Listed here are 17 films with (010) faces that contain silicon together with their work function and surface energy. All values were obtained from PBE calculations carried out in VASP.

```
crystal,crystal structure,film,work function (eV),surface energy (J/m²)
VWSi2Ge2(010),Cmmm,4.0 Å,4.456,1.69
HfPdSi(010),Pnma,9.7 Å,4.385,2.26
VSi(010),Amm2,6.0 Å,4.036,2.07
CoCuSi2(010),Pmn2_1,10.4 Å,4.693,1.69
WMo3Si8(010),Immm,7.9 Å,4.443,2.30
WSiGe(010),Cmcm,8.1 Å,4.318,1.78
TiNiSi(010),Pnma,3.7 Å,4.430,2.22
W2SiGe3(010),Amm2,7.0 Å,4.364,1.73
W3MoSi8(010),Immm,3.9 Å,4.490,2.35
PtIrSi2(010),Pmc2_1,12.2 Å,4.680,2.08
Ni3PdSiGe(010),P2_1/m,5.6 Å,4.730,1.64
HfVSi4(010),Amm2,7.1 Å,4.549,1.62
TiWSi2(010),P-6m2,4.5 Å,3.788,2.07
VCoSi(010),Pnma,7.1 Å,4.694,2.98
PtSi2SnC2(010),Imm2,8.1 Å,4.968,1.44
W3Si4Ge2(010),Fmm2,20.8 Å,4.318,1.88
ScNbSi2(010),Pmc2_1,5.2 Å,3.958,1.91
```

Knowing the surface energy of a crystal in this table gives little indication of its work function.